### Computed mean nearest-neighbour distance, density and formation energy for crystals of space group C2/m

I calculated the mean nearest-neighbour distance, density and formation energy of 7 crystals of space group C2/m with PBEsol in the unnamed plane-wave code and list the results in the table below. The column of mean atomic masses reflects only the composition given by each formula, not the calculations. The calculations say nothing about whether each of these crystals can be produced, and some have so far only been described on paper.

| crystal | mean nearest-neighbour distance (Å) | mean atomic mass (u) | density (g/cm³) | formation energy (eV/atom) |
|---|---|---|---|---|
| YScSi2O7 | 1.729 | 27.46 | 3.766 | -3.28 |
| Sc3Ga4InO12 | 1.966 | 36.03 | 5.393 | -2.52 |
| BaSe3 | 2.795 | 93.56 | 5.519 | -1.03 |
| NaGa8Ag | 2.661 | 68.86 | 6.008 | -0.03 |
| TaNbVO6 | 1.972 | 46.75 | 6.944 | -2.63 |
| AlWO4 | 1.899 | 45.80 | 7.677 | -2.56 |
| Hf3Ti4N7 | 2.137 | 58.93 | 9.506 | -1.88 |

I observe a tendency for the mean nearest-neighbour distance to increase along with the formation energy, with some exceptions. An exception is found for Sc3Ga4InO12 and TaNbVO6: the formation energy of Sc3Ga4InO12 is higher (-2.52 eV/atom against -2.63 eV/atom), yet its mean nearest-neighbour distance is smaller (1.966 Å against 1.972 Å). The formation energy ranges from -3.28 eV/atom for YScSi2O7 to -0.03 eV/atom for NaGa8Ag. The mean formation energy is -2.75 eV/atom for the 4 crystals that contain oxygen and -0.98 eV/atom for those that do not.